Calculated mean nearest-neighbour distance, bulk modulus and Young's modulus for crystals of space group P2_1/m that contain oxygen

I ran PET-MAD-S 1.6 calculations in UPET 0.3.1 on 6 crystals of space group P2_1/m that contain oxygen, and the table below collects their mean nearest-neighbour distance, bulk modulus and Young's modulus.

```
crystal  mean nearest-neighbour distance (Å)  bulk modulus (GPa)  Young's modulus (GPa)
WMoO6                                  1.802                 114                  187.3
ReMoO6                                 1.835                 177                  222.7
BaSeO3                                 1.919                  50                   67.0
SrSeO3                                 1.886                  58                   74.6
TiSnO3                                 1.888                  35                   59.4
PbSeO3                                 1.865                  45                   39.0
```

The mean nearest-neighbour distance and the bulk modulus tend to move in opposite directions in this table. Compare ReMoO6 with WMoO6: ReMoO6 has the larger mean nearest-neighbour distance (1.835 Å versus 1.802 Å), but a bulk modulus (177 GPa) that is higher than that of WMoO6 (114 GPa). I find the largest mean nearest-neighbour distance for BaSeO3 (1.919 Å) and the smallest for WMoO6 (1.802 Å).